This table lists the lattice thermal conductivity at 300 K, density, mean nearest-neighbour distance and band gap of 9 crystals of space group P-4m2 that contain arsenic. All values were calculated with PBEsol in VASP. Expect the PBEsol band gaps to be smaller than measured ones in most cases.

```
crystal     lattice thermal conductivity at 300 K (W/(m K))  density (g/cm³)  mean nearest-neighbour distance (Å)  band gap (eV)
Ga2BiAs                                                  10              6.5                               2.5562          0.000
Al3InAs2P2                                               16              3.7                               2.4342          1.210
Al3GaAs2N2                                               17              4.3                               2.1504          0.469
GaInAs2                                                  18              5.5                               2.5138          0.000
ZnSnAs2                                                  18              5.5                               2.4919          0.000
Al3AsP2                                                  38              2.8                               2.3894          1.196
Al3GaAs2P2                                               38              3.5                               2.4036          1.385
Al5GaAs6                                                 40              4.0                               2.4587          1.322
B2BiAs                                                  139              7.6                               2.1704          0.218
```

As a rule, the density is lower where the band gap is larger. This is a tendency, not a strict law. Compare Al5GaAs6 with Al3AsP2. Although Al5GaAs6 has the larger band gap (1.322 eV, against 1.196 eV), its density of 4.0 g/cm³ is higher than the 2.8 g/cm³ of Al3AsP2. Of the crystals in the table, 5 contain aluminium. Their band gap averages 1.116 eV, while the other crystals average 0.054 eV.